The table below lists the shear modulus and elastic constant C11 of 10 crystals of three elements, all calculated with PBE+D3 in CP2K.

| crystal | shear modulus (GPa) | C11 (GPa) |
|---|---|---|
| K4HI3 (P4/mmm) | 5.85 | 18.3 |
| GaAgTe2 (I-42d) | 15.91 | 61.5 |
| NaLiS (half-Heusler) | 16.83 | 68.1 |
| BiSb3S6 (R3m) | 22.33 | 94.8 |
| LiSbTe2 (R-3m) | 23.15 | 74.9 |
| LuBiO3 (P3m1) | 25.69 | 185.3 |
| Al3Sb2As (I-4m2) | 33.23 | 107.6 |
| Al3As2P (P3m1) | 43.28 | 140.2 |
| Al2AsP (R3m) | 44.55 | 144.7 |
| SiSnC2 (P6_3mc) | 122.55 | 330.7 |

No crystal here has a shear modulus above that of SiSnC2, 122.55 GPa, and none falls below that of K4HI3, 5.85 GPa. Where the elastic constant C11 is higher, the shear modulus tends to be higher too. The trend does not hold for LuBiO3 and Al3As2P. The elastic constant C11 of LuBiO3 (185.3 GPa) exceeds that of Al3As2P (140.2 GPa), while the shear modulus of LuBiO3 (25.69 GPa) is lower than the 43.28 GPa of Al3As2P.